# Crystals of three elements: densities of states near the Fermi level

This table reports calculated densities of states near the Fermi level for 13 crystals of three elements. The calculations were made with LDA+SOC in GPAW 26.7.0. The structures used here had previously been relaxed with PBE. The mean atomic mass follows directly from the formula and does not depend on the calculations.

```
crystal,mean atomic mass (u),DOS within 0.2 eV of the Fermi level (states/eV per atom)
Lu2Zr3Al3 (Amm2),88,0.84
LiGa2Au (Heusler),86,0.28
Ba2SbI (P4/mmm),131,0.19
CuAuSn2 (Pnnm),124,0.34
TiNbGe2 (Pmm2),72,0.54
SrCdSi3 (I4mm),57,0.32
SrAgSi3 (I4mm),56,0.23
Ga2AgAu (Heusler),111,0.36
La3AlGe (Pm-3m),103,1.14
ZrRu3C (Pm-3m),81,0.32
SrAuSi3 (I4mm),74,0.25
Ga2SbAs (R3m),84,0.04
SrZnSi3 (I4mm),47,0.32
```

In this table, the mean atomic mass and the density of states near the Fermi level show no clear relation to each other. At 1.14 states/eV per atom, the density of states near the Fermi level of La3AlGe is the highest in the set. The lowest density of states near the Fermi level belongs to Ga2SbAs, with 0.04 states/eV per atom.